### Tabulated elastic constant C12, elastic constant C13 and volume per atom for crystals of the NiAs type

Calculated values of the elastic constant C12, elastic constant C13 and volume per atom are given below for 12 crystals of the NiAs type. They were obtained with MACE-MPA-0, using MACE.

| crystal | C12 (GPa) | C13 (GPa) | volume per atom (Å³) |
|---|---|---|---|
| NbN | 186.4 | 254.87 | 10.871 |
| TaN | 291.3 | 182.66 | 10.856 |
| ZrC | 143.5 | 122.12 | 12.975 |
| NiPd | 135.8 | 108.93 | 13.392 |
| NbCu | 205.8 | 106.53 | 16.850 |
| PdS | 124.5 | 103.14 | 16.692 |
| FePd | 142.6 | 93.57 | 14.074 |
| NiSe | 105.3 | 87.11 | 15.590 |
| TiAl | 99.5 | 80.01 | 16.448 |
| TiCu | 106.0 | 78.18 | 16.654 |
| AlAs | 57.6 | 58.38 | 18.552 |
| MgTe | 34.8 | 27.76 | 26.607 |

Crystals with a higher elastic constant C13 tend to have a smaller volume per atom. The tendency does not hold for NbCu and NiSe. Here NbCu has the higher elastic constant C13 (106.53 GPa, against 87.11 GPa for NiSe), but its volume per atom, 16.850 Å³, is larger than the 15.590 Å³ found for NiSe. A further exception is provided by PdS and TiAl. The higher elastic constant C13 is found for PdS (103.14 GPa against 80.01 GPa), yet its volume per atom of 16.692 Å³ is larger than the 16.448 Å³ obtained for TiAl. Among the crystals listed, MgTe has the largest volume per atom, at 26.607 Å³, whereas the smallest volume per atom, 10.856 Å³, belongs to TaN.